### Band gap and volume per atom of crystals that contain lead

For 7 crystals that contain lead, the table gives the band gap and volume per atom as obtained from vdW-DF calculations carried out with SIESTA 5.4.2.

| crystal | structure | band gap (eV) | volume per atom (Å³) |
|---|---|---|---|
| Ba2PbO4 | I4/mmm | 0.78 | 19.449 |
| PbF2 | fluorite | 4.49 | 18.746 |
| ZrPb2O4 | I4/mmm | 1.98 | 16.629 |
| PbZrO3 | cubic perovskite | 2.35 | 15.125 |
| ScNbPb2O6 | Amm2 | 2.83 | 14.858 |
| HfPbO3 | cubic perovskite | 2.43 | 14.799 |
| Ti2GePbO6 | I4mm | 1.96 | 14.603 |

For these crystals, the band gap and the volume per atom appear to be unrelated. The band gap ranges from 0.78 eV for Ba2PbO4 to 4.49 eV for PbF2.